# Electronic permittivity and formation energy computed for crystals of two elements

Calculated quantities: electronic permittivity and formation energy. Set: 16 crystals of two elements. Method: LDA. Program: Quantum ESPRESSO.

```
crystal,structure,electronic relative permittivity,formation energy (eV/atom)
GaP,zinc blende,10.7,-0.415
MgS,rock salt,5.6,-1.599
BN,zinc blende,4.6,-1.612
SiO2,P3_121,2.5,-3.155
SiO2,P3_221,2.5,-3.155
Al2O3,R-3c,3.3,-3.432
GaN,rock salt,7.9,-0.351
K2Se,antifluorite,3.4,-1.137
SrSe,rock salt,5.6,-2.125
GaN,zinc blende,5.7,-0.785
MoS2,P6_3/mmc,12.8,-1.099
SiO2,I4_1/amd,3.2,-3.069
SnO2,I4_1/amd,4.2,-1.919
SrS,rock salt,5.0,-2.331
AlAs,wurtzite,9.5,-0.464
TiO2,I4_1/amd,6.7,-3.439
```

- The 3 crystals that contain silicon have a mean electronic permittivity of 2.7. The others have a mean of 6.5.
- Crystals with a higher formation energy mostly have a higher electronic permittivity as well.
- K2Se and TiO2 deviate from this tendency. K2Se has the higher formation energy of the two (-1.137 eV/atom against -3.439 eV/atom), yet its electronic permittivity is lower than that of TiO2 (3.4 against 6.7).